### On the volumes per atom of crystals of space group Pmm2

For 13 crystals of space group Pmm2, the volumes per atom were calculated with SevenNet-l3i5, using SevenNet. The results are collected in the following table. The mean atomic mass listed in the table followed from the formula alone, not from the calculations. It should be kept in mind that some of these crystals existed only on paper, and calculations of this kind did not establish whether each could be made.

| crystal | volume per atom (Å³) | mean atomic mass (u) |
|---|---|---|
| In3Sb2P | 32.975 | 103.2 |
| Ge7Sn | 25.040 | 78.4 |
| Ta2NbPS10 | 22.657 | 57.6 |
| Nb3Zn | 17.716 | 86.0 |
| AgIrW2 | 15.865 | 166.9 |
| ZnCd3O4 | 15.056 | 58.3 |
| CoPtW2 | 14.575 | 155.4 |
| Ba3ZrTi2O9 | 14.166 | 49.5 |
| Ga4AsN3 | 13.985 | 49.5 |
| BaSrTi2O6 | 12.945 | 41.7 |
| TaGeSn2O8 | 11.702 | 51.6 |
| Sc3AlIn2N6 | 11.635 | 39.6 |
| Nb2CN | 11.508 | 53.0 |

The values of the volume per atom spanned the range between Nb2CN, with 11.508 Å³, and In3Sb2P, with 32.975 Å³. Crystals with a larger volume per atom tended to have a higher mean atomic mass as well. One exception was Ta2NbPS10: its volume per atom was larger than that of CoPtW2 (22.657 Å³ against 14.575 Å³), yet its mean atomic mass, 57.6 u, was lower than the 155.4 u of CoPtW2. Averaged over the 3 crystals that contain nitrogen, the volume per atom came to 12.376 Å³, against 18.270 Å³ for the remaining crystals.